Computed volume per atom, Poisson's ratio and density for crystals of three elements

Calculations with GFN1-xTB in tblite provided the volume per atom, Poisson's ratio and density of 10 crystals of three elements, which are listed in the table below.

\begin{tabular}{lrrrr}
\hline
crystal & structure & volume per atom (Å³) & Poisson's ratio & density (g/cm³) \\
\hline
In3As2P & Imm2 & 27.514 & 0.3635 & 5.284 \\
In2AsP & Pmn2\_1 & 27.254 & 0.3534 & 5.111 \\
Al5InP6 & Cm & 22.286 & 0.2919 & 2.705 \\
Al8AsP7 & Cm & 21.447 & 0.2751 & 2.456 \\
Cu4Br3Cl & Pm-3m & 19.091 & 0.3532 & 5.755 \\
TiMoS4 & Pm & 17.417 & 0.3366 & 4.323 \\
Al2AsP & P-6m2 & 17.026 & 0.3454 & 3.898 \\
B3P2N & P3m1 & 10.002 & 0.2288 & 2.999 \\
ScGa3N4 & Pm-3m & 9.774 & 0.1197 & 6.587 \\
HfTi5N6 & P2/m & 9.277 & 0.2894 & 7.486 \\
\hline
\end{tabular}

- The Poisson's ratio ranges from 0.1197 for ScGa3N4 to 0.3635 for In3As2P.
- The table shows a tendency for the Poisson's ratio to be higher in crystals whose volume per atom is larger.
- Al8AsP7 and Al2AsP run against this tendency. Al8AsP7 has the larger volume per atom of the two (21.447 Å³ and 17.026 Å³), while its Poisson's ratio is lower (0.2751 and 0.3454).
- Averaged over the 3 crystals that contain nitrogen, the Poisson's ratio is 0.2126. For the remaining crystals the mean is 0.3313.